# Films with (001) faces and their surface energy, mean nearest-neighbour distance and density of states near the Fermi level

I ran PBE calculations in GPAW 26.7.0 for 7 films with (001) faces. The table gives their surface energy, mean nearest-neighbour distance and density of states near the Fermi level.

```
crystal     crystal structure    film  surface energy (J/m²)  mean nearest-neighbour distance (Å)  DOS within 0.2 eV of the Fermi level (states/eV per atom)
NbC(001)            rock salt   9.0 Å                  1.430                               2.1417                                                       0.39
InTe(001)           rock salt   9.4 Å                  0.186                               3.1115                                                       0.43
Ga(001)                  Cmce   9.3 Å                  0.557                               2.5595                                                       0.34
AlNi(001)                Pmmn  10.2 Å                  1.216                               2.4468                                                       0.59
HfC(001)            rock salt   4.6 Å                  1.840                               2.2195                                                       0.13
Nb4N5(001)               I4/m   4.3 Å                  1.161                               2.0929                                                       0.24
BaSn(001)                Cmcm  11.8 Å                  0.491                               3.3087                                                       0.68
```

For density of states near the Fermi level, BaSn(001) is at the top with 0.68 states/eV per atom. HfC(001) is at the bottom with 0.13 states/eV per atom. Crystals with a larger mean nearest-neighbour distance mostly have a higher density of states near the Fermi level as well. It is a tendency, not a strict rule. Against this, InTe(001) has a larger mean nearest-neighbour distance than AlNi(001) (3.1115 Å against 2.4468 Å). Its density of states near the Fermi level, 0.43 states/eV per atom, is lower than that of AlNi(001), 0.59 states/eV per atom.